### Crystals of space group Cm: formation energy, density, volume per atom and maximum zone-centre phonon frequency without LO shift

Given below are formation energy, density, volume per atom and maximum zone-centre phonon frequency without LO shift of 10 crystals of space group Cm, as calculated with MACE-MPA-0 using MACE.

| crystal | formation energy (eV/atom) | density (g/cm³) | volume per atom (Å³) | max. phonon at Γ, no LO shift (cm⁻¹) |
|---|---|---|---|---|
| Ca4B3SbO10 | -2.803 | 3.3 | 13.1 | 1306.56 |
| B2SbN3 | -0.540 | 3.4 | 15.0 | 1019.45 |
| Al8Si3C3 | 0.074 | 2.7 | 15.0 | 678.48 |
| Al3InCd2O8 | -2.228 | 5.5 | 11.8 | 645.63 |
| In3Cu5O4 | -0.546 | 6.1 | 16.4 | 626.48 |
| Mg2Zn3O5 | -2.043 | 4.4 | 12.3 | 538.77 |
| Pt2Pb3SeS4 | -0.256 | 8.6 | 23.5 | 285.86 |
| ZrTiCu2 | -0.078 | 6.9 | 16.1 | 227.58 |
| Ge2Bi2Te4Se | -0.168 | 6.4 | 33.0 | 157.67 |
| GeSnTe2 | -0.206 | 6.0 | 30.9 | 151.82 |

A tendency is seen: as the density rises, the maximum zone-centre phonon frequency without LO shift mostly falls. Against this trend, the maximum zone-centre phonon frequency without LO shift of Pt2Pb3SeS4 (285.86 cm⁻¹) is higher than that of GeSnTe2 (151.82 cm⁻¹), even though the density of Pt2Pb3SeS4 (8.6 g/cm³) is higher than that of GeSnTe2 (6.0 g/cm³).

Calculations like these leave open whether all of the crystals can be made. Some of them are only known on paper.